# Table: ionisation energy and minimum direct gap for films that contain oxygen

Below are 8 films that contain oxygen with their ionisation energy and minimum direct gap, as calculated in CP2K with PBEsol. These calculations start from structures that had already been relaxed with PBE.

```
crystal         crystal structure    film  ionisation energy (eV)  minimum direct gap (eV)
Rb2O(10-11)                  R-3m  10.9 Å                     1.7                     0.46
LaCuSeO(100)               P4/nmm   4.1 Å                     4.1                     1.16
SnSiO4(010)                  Cmmm   6.5 Å                     7.5                     1.55
Sr2TiSnO6(100)               I4/m  11.3 Å                     6.4                     2.59
HfTiO4(100)                  C2/m  10.3 Å                     6.1                     2.59
Ta2O5(010)                   Cmmm   6.6 Å                     5.7                     2.94
SrMoO4(001)                I4_1/a  12.2 Å                     7.2                     3.64
SiO2(100)                I4_1/amd   3.5 Å                     8.3                     5.34
```

On the whole, the ionisation energy and the minimum direct gap go up together: a higher ionisation energy tends to come with a larger minimum direct gap. The trend breaks for SnSiO4(010) and Ta2O5(010). SnSiO4(010) has an ionisation energy of 7.5 eV and Ta2O5(010) one of 5.7 eV, yet the minimum direct gap is 1.55 eV for SnSiO4(010) and 2.94 eV for Ta2O5(010), so smaller for SnSiO4(010). The highest ionisation energy in the table belongs to SiO2(100) (8.3 eV), the lowest ionisation energy to Rb2O(10-11) (1.7 eV).